**Computed density and volume per atom for crystals of space group Pmmm**

Below are calculated values for 14 crystals of space group Pmmm. The table gives the density and volume per atom, computed with PET-OMAD-S in UPET 0.3.1. The formula alone gives the mean atomic mass. No calculation was needed for it.

```
crystal     density (g/cm³)  volume per atom (Å³)  mean atomic mass (u)
Ba2AuSbSe4              6.3                30.158                113.66
LiLaPbP2                6.4                21.530                 83.00
LiGaS2                  2.7                21.287                 35.20
GaCdCu                  7.7                17.558                 81.89
Hf7TaSi8               10.1                16.982                103.44
Li2HfV                  6.0                16.707                 60.83
LiYAuP2                 7.1                16.637                 70.95
Al3CuPtRu               7.7                15.859                 73.44
HfMoO4F2                5.1                15.459                 47.05
HfTi2TaSi4              7.7                15.288                 70.94
ReW2TeO12               6.4                14.088                 54.59
SiGeSn2O8               6.2                10.486                 38.84
TiNb7N8                 8.1                10.377                 50.64
YVB4                    5.2                 9.681                 30.51
```

Crystals with a larger volume per atom mostly have a higher mean atomic mass as well. Compare LiGaS2 with HfTi2TaSi4. The volume per atom is 21.287 Å³ for LiGaS2 and 15.288 Å³ for HfTi2TaSi4. The mean atomic mass is 35.20 u for LiGaS2 and 70.94 u for HfTi2TaSi4, so it is lower for the crystal with the larger volume per atom. The volume per atom is largest for Ba2AuSbSe4 (30.158 Å³) and smallest for YVB4 (9.681 Å³). Hf7TaSi8 and Li2HfV have nearly the same volume per atom, 16.982 Å³ and 16.707 Å³. Their mean atomic masses differ clearly, with 103.44 u against 60.83 u.